The minimum direct gaps of crystals of space group I4/mmm that contain nitrogen compared

The minimum direct gaps of 7 crystals of space group I4/mmm that contain nitrogen were calculated with HSE06 in the unnamed plane-wave code, and the results are collected in the following table. The calculations were done on structures relaxed beforehand with a separate method, PBE. The mean atomic mass is simply obtained from the formula of each crystal, not from the calculations.

| crystal | minimum direct gap (eV) | mean atomic mass (u) |
|---|---|---|
| YAlIn2N4 | 1.56 | 50 |
| YAl2GaN4 | 2.69 | 34 |
| Sc4AlN5 | 1.11 | 28 |
| Sc3Ga2N5 | 1.57 | 34 |
| YSc2GaN4 | 1.58 | 38 |
| Sc3GaN4 | 1.66 | 33 |
| Sc3In2N5 | 1.45 | 43 |

The minimum direct gap ranges from 1.11 eV for Sc4AlN5 up to 2.69 eV for YAl2GaN4. If we compare the mean atomic mass with the minimum direct gap, no clear pattern emerges from these crystals. Averaging the minimum direct gap over the 4 crystals that contain gallium gives 1.88 eV, compared with 1.37 eV for the rest.